# Point defects in crystals that contain titanium, calculated change in volume per atom, density of states near the Fermi level and distance to the site's neighbours

Below are change in volume per atom, density of states near the Fermi level and distance to the site's neighbours of 7 point defects in crystals that contain titanium. All values come from r2SCAN+rVV10 calculations in VASP.

| crystal | crystal structure | defect | change in volume (%) | DOS within 0.4 eV of the Fermi level (states/eV per atom) | mean distance to neighbours (Å) |
|---|---|---|---|---|---|
| TiCd | P4/nmm | 25% Pb | 5.67 | 0.673 | 3.116 |
| Ti2Al2RhRu3 | P4/mmm | Pd-doped, cell of 32 atoms | 0.41 | 0.393 | 2.854 |
| TiAs | P6_3/mmc | Pb-doped, cell of 32 atoms | 1.65 | 0.533 | 2.796 |
| TiBrO | Pmmn | 25% Te | 5.77 | 0.589 | 2.604 |
| TiCrP | P-62m | 16.7% As | 1.94 | 0.605 | 2.367 |
| ZrTiN2 | P4/mmm | 25% O | 0.35 | 0.509 | 2.240 |
| Ti4TaC5 | R-3m | 20% N | -0.93 | 0.267 | 2.203 |

In most cases, the density of states near the Fermi level increases as the change in volume per atom does. One exception is Pd-doped Ti2Al2RhRu3 compared with ZrTiN2 with 25% O: its change in volume per atom is larger (0.41 % against 0.35 %), but its density of states near the Fermi level is lower (0.393 states/eV per atom against 0.509 states/eV per atom). The change in volume per atom ranges from -0.93 % for Ti4TaC5 with 20% N to 5.77 % for TiBrO with 25% Te.